Crystals of space group Pa-3: minimum optical phonon frequency, density, volume per atom and maximum zone-centre phonon frequency without LO shift

The table lists the minimum optical phonon frequency, density, volume per atom and maximum zone-centre phonon frequency without LO shift of 14 crystals of space group Pa-3, calculated with PET-OMAD-S in UPET 0.3.1.

| crystal | min. optical phonon at Γ (cm⁻¹) | density (g/cm³) | volume per atom (Å³) | max. phonon at Γ, no LO shift (cm⁻¹) |
|---|---|---|---|---|
| PdSb2 | 66 | 8.60 | 22.526 | 193 |
| OsSe2 | 112 | 11.07 | 17.416 | 266 |
| FeS2 | 200 | 5.28 | 12.587 | 428 |
| RuS2 | 173 | 6.32 | 14.467 | 421 |
| GaSb | 51 | 6.11 | 26.020 | 199 |
| NiP2 | 148 | 5.09 | 13.129 | 470 |
| GaP | 85 | 4.54 | 18.406 | 363 |
| FeTe2 | 94 | 8.65 | 19.913 | 251 |
| FeSe2 | 135 | 7.72 | 15.321 | 303 |
| OsTe2 | 92 | 11.20 | 22.004 | 201 |
| CoSe2 | 108 | 7.67 | 15.647 | 256 |
| IrSe2 | 80 | 10.75 | 18.026 | 237 |
| PtAs2 | 99 | 10.66 | 17.917 | 275 |
| LiSb2 | -61 | 6.05 | 22.907 | 425 |

Of all entries, GaSb has the largest volume per atom, at 26.020 Å³, and FeS2 the smallest, at 12.587 Å³. A tendency is seen for the minimum optical phonon frequency to be lower where the volume per atom is larger.

An exception to this tendency is FeTe2: its volume per atom is larger than that of IrSe2 (19.913 Å³ against 18.026 Å³), yet its minimum optical phonon frequency is higher (94 cm⁻¹ against 80 cm⁻¹). The average volume per atom differs between the 3 crystals that contain antimony (23.818 Å³) and the rest of the table (16.803 Å³).

A negative value in the frequency column is to be read as an imaginary frequency. It follows that the structure is not stable in this form.